## Density and volume per atom for a set of crystals of space group I4/m

The density and volume per atom in this table were calculated for 14 crystals of space group I4/m with PET-OMat-S. The calculations were run in UPET 0.3.1.

```
crystal    density (g/cm³)  volume per atom (Å³)
Ca2VAsO6             4.479                11.196
Ca2VSbO6             4.743                12.214
Sr2NiIrO6            6.889                12.585
Ca2ScTaO6            5.269                12.670
Sr2NiWO6             6.671                12.788
Sr2CoTeO6            5.848                12.998
Ca2VBiO6             5.385                13.447
Sr2MnTeO6            5.582                13.500
Sr2CdWO6             6.616                14.243
CoAu4               16.748                16.792
CrAu4               16.159                17.261
Ta4W                16.912                17.824
Sr2CdTeS6            3.930                25.671
In2SeS4              3.949                26.244
```

No clear connection between the density and the volume per atom can be seen among these crystals. The density of a crystal is its mean atomic mass over its volume per atom. When mass is given in u and volume in Å³, the quotient times 1.6605 is the density in g/cm³.